# On the volume per atom, elastic constant C11, elastic constant C13 and elastic constant C33 of crystals of three elements

The following table holds the volume per atom, elastic constant C11, elastic constant C13 and elastic constant C33 of 8 crystals of three elements. Each value was obtained from a MACE-MPA-0 calculation in MACE.

| crystal | structure | volume per atom (Å³) | C11 (GPa) | C13 (GPa) | C33 (GPa) |
|---|---|---|---|---|---|
| HfNbC2 | P4/mmm | 12.0 | 564.72 | 133 | 622.6 |
| Ti3CN2 | P-3m1 | 9.8 | 525.08 | 159 | 503.6 |
| Co3Au3Ru2 | P4mm | 14.5 | 220.29 | 149 | 202.9 |
| Pd8SiGe3 | P-6m2 | 15.2 | 166.43 | 110 | 139.6 |
| LuZrHf2 | P-6m2 | 24.1 | 138.61 | 43 | 135.1 |
| BaZrO2 | R3m | 19.9 | 112.12 | 38 | 117.2 |
| NaCdSi | P4/nmm | 24.2 | 53.64 | 27 | 52.5 |
| CsTi2P2 | I4/mmm | 26.0 | 50.52 | 17 | 67.8 |

On the whole, the crystals with the higher elastic constant C13 are those with the smaller volume per atom. Compare Co3Au3Ru2 with HfNbC2. The elastic constant C13 is 149 GPa for Co3Au3Ru2 and 133 GPa for HfNbC2. The volume per atom, however, is 14.5 Å³ for Co3Au3Ru2 and 12.0 Å³ for HfNbC2, so it is larger for Co3Au3Ru2.